**Results for crystals that contain caesium: minimum direct gaps**

This table holds calculated minimum direct gaps for 10 crystals that contain caesium. The calculations were done in Quantum ESPRESSO 7.5 at the LDA level. Mind that the mean atomic mass is not calculated here. It is fixed by the chemical formula.

```
crystal             structure  minimum direct gap (eV)  mean atomic mass (u)
Cs2NaScF6               Fm-3m                      7.1                 44.78
CsNbO3       cubic perovskite                      1.3                 54.76
Cs2CdSe2O6               R-3m                      4.1                 57.47
Cs2GeCl6                Fm-3m                      1.8                 61.24
Cs2Al2Br3F3               R3m                      2.7                 61.65
Cs2TeCl6                Fm-3m                      2.6                 67.35
Cs2Ga2Br3F3               R3m                      2.7                 70.20
Cs2Zn3TeN2             P6/mmm                      0.7                 77.20
Cs5SeCl3                P-62m                      0.8                 94.43
Cs2SnPbI6                P4/m                      0.6                135.31
```

No crystal in the table exceeds the minimum direct gap of Cs2NaScF6, which is 7.1 eV, and none falls below that of Cs2SnPbI6, which is 0.6 eV. If one sorts the crystals by mean atomic mass, the minimum direct gap mostly moves the other way: a higher mean atomic mass tends to come with a smaller minimum direct gap. The tendency does not hold for Cs2Ga2Br3F3 and CsNbO3. With 70.20 u against 54.76 u, Cs2Ga2Br3F3 has the higher mean atomic mass, but with 2.7 eV against 1.3 eV, its minimum direct gap is larger. The 3 crystals that contain fluorine have a mean minimum direct gap of 4.2 eV. For the others, the mean is 1.7 eV.